Point defects in crystals that contain cobalt and their calculated maximum atomic spin moment and density of states near the Fermi level

The table below gives maximum atomic spin moment and density of states near the Fermi level for 6 point defects in crystals that contain cobalt. All values were obtained from RPBE calculations carried out in SIESTA 5.4.2. Prior to these calculations, the structures were relaxed with PBE.

| crystal | crystal structure | defect | max. spin moment of an atom (μB) | DOS within 0.4 eV of the Fermi level (states/eV per atom) |
|---|---|---|---|---|
| CoRh | R-3m | Co-on-Rh antisite, cell of 32 atoms | 1.95 | 1.33 |
| Co2Cu | I4/mmm | Cu vacancy, cell of 26 atoms | 1.69 | 1.01 |
| Fe3Co4Ni5 | Pmmm | 20% Ga | 2.71 | 0.88 |
| CaCo2As2 | I4/mmm | Co vacancy, cell of 24 atoms | 0.72 | 0.67 |
| CoPtO2 | R-3m | 25% Fe, −2.25% biaxial strain in the (0001) plane | 0.85 | 0.44 |
| AlFeCo2 | P4/mmm | 25% Ge | 2.91 | 0.43 |

For these crystals, knowing the maximum atomic spin moment says little about the density of states near the Fermi level.